**Mean nearest-neighbour distance and electron affinity across films that contain indium**

The table lists the mean nearest-neighbour distance and electron affinity of 8 films that contain indium, calculated with PBE in the unnamed code.

| crystal | crystal structure | film | mean nearest-neighbour distance (Å) | electron affinity (eV) |
|---|---|---|---|---|
| Al5InN6(10-10) | P31m | 14.4 Å | 1.8911 | 3.57 |
| AlGaIn2N4(11-20) | P3m1 | 6.7 Å | 1.9377 | 4.46 |
| GaInAsN(11-20) | R3m | 7.4 Å | 2.1755 | 4.38 |
| Y3In2N5(11-20) | R-3m | 6.9 Å | 2.2195 | 3.08 |
| ScInN2(110) | P4/mmm | 9.2 Å | 2.2315 | 3.85 |
| CuInS2(11-20) | P6_3/mmc | 7.9 Å | 2.2543 | 4.21 |
| LiInSe2(010) | Pna2_1 | 12.8 Å | 2.5525 | 4.25 |
| AlGaIn2Sb4(010) | Cm | 6.8 Å | 2.7378 | 4.45 |

Comparing mean nearest-neighbour distance with electron affinity across the table reveals no clear trend. With mean nearest-neighbour distance values of 2.2195 Å and 2.2315 Å, Y3In2N5(11-20) and ScInN2(110) are close in this respect. Their electron affinity, however, is 3.08 eV and 3.85 eV respectively. Separating the table into the 3 crystals that contain gallium and the rest gives mean values of electron affinity of 4.43 eV and 3.79 eV, respectively.